# Crystals that contain gold: bulk modulus and band gap

The following 12 crystals that contain gold were calculated with r2SCAN+rVV10 in the unnamed plane-wave code, and the table reports their bulk modulus and band gap.

| crystal | structure | bulk modulus (GPa) | band gap (eV) |
|---|---|---|---|
| AuPd3 | Cu3Au type | 189.04 | 0.000 |
| AuPd | P4/mmm | 183.13 | 0.000 |
| Au3Pd | Cu3Au type | 172.96 | 0.000 |
| AgAu3 | Cu3Au type | 153.75 | 0.000 |
| Ag3Au | Cu3Au type | 126.25 | 0.000 |
| LuSc3Au4Sn4 | P-43m | 103.07 | 0.215 |
| Lu3ScAu4Sn4 | P-43m | 100.59 | 0.153 |
| AgAu3O2 | R-3m | 86.22 | 1.123 |
| CsAuO | I4/mmm | 29.60 | 1.549 |
| Cs4AgAu3O4 | Fmm2 | 28.86 | 1.597 |
| Cs2AgAuO2 | Fmmm | 28.14 | 1.660 |
| Cs4Ag3AuO4 | Fmm2 | 27.34 | 1.716 |

Crystals with a larger band gap tend to have a lower bulk modulus, although the trend is not without exceptions. The trend does not hold for LuSc3Au4Sn4 and Lu3ScAu4Sn4. Although the band gap of LuSc3Au4Sn4 is larger (0.215 eV compared with 0.153 eV), its bulk modulus of 103.07 GPa is higher than the 100.59 GPa of Lu3ScAu4Sn4.